Crystals that contain palladium and their calculated density and volume per atom

We consider 13 crystals that contain palladium. Their density and volume per atom were calculated at the PET-OMat-S level with UPET 0.3.1 and are listed in the table. The mean atomic mass is given for reference and follows from the formula, not from the calculations.

| crystal | structure | mean atomic mass (u) | density (g/cm³) | volume per atom (Å³) |
|---|---|---|---|---|
| MgNiPd2O4 | C2/m | 45 | 6.5 | 11.551 |
| CoPdSi2 | P2_1 | 55 | 7.3 | 12.584 |
| PdTe | P4_2/m | 117 | 7.8 | 24.865 |
| Zr2Pd | I4/mmm | 96 | 7.9 | 20.133 |
| Fe8Co4Ni3Pd | Pmm2 | 60 | 8.6 | 11.640 |
| Fe3Pd | Fm-3m | 68 | 8.8 | 12.941 |
| PdSn | R-3m | 113 | 9.5 | 19.587 |
| InCd2Ag4Pd | R-3m | 110 | 9.6 | 18.933 |
| CoPdPt2Si4 | Pm | 83 | 9.7 | 14.345 |
| In2Au3Pd2Si3 | P2/m | 112 | 10.1 | 18.413 |
| PdRuMo2 | P4/mmm | 100 | 10.6 | 15.595 |
| AgHgPd2 | C2/m | 130 | 12.5 | 17.306 |
| InAu2Pd | Pmmm | 154 | 14.2 | 17.981 |

A higher density is mostly accompanied by a higher mean atomic mass in this set, though not in every case. An example that departs from the trend is CoPdPt2Si4. Its density of 9.7 g/cm³ lies above the 7.8 g/cm³ of PdTe, yet its mean atomic mass is lower: 83 u against 117 u.

The lower density of PdTe compared with CoPdPt2Si4, despite its heavier atoms, follows from the volume per atom. Each atom in PdTe occupies 24.865 Å³, while in CoPdPt2Si4 it occupies only 14.345 Å³, and since density is mean atomic mass over volume per atom, this outweighs the difference in mass. Of all entries, InAu2Pd shows the highest density and MgNiPd2O4 the lowest, at 14.2 g/cm³ and 6.5 g/cm³ respectively.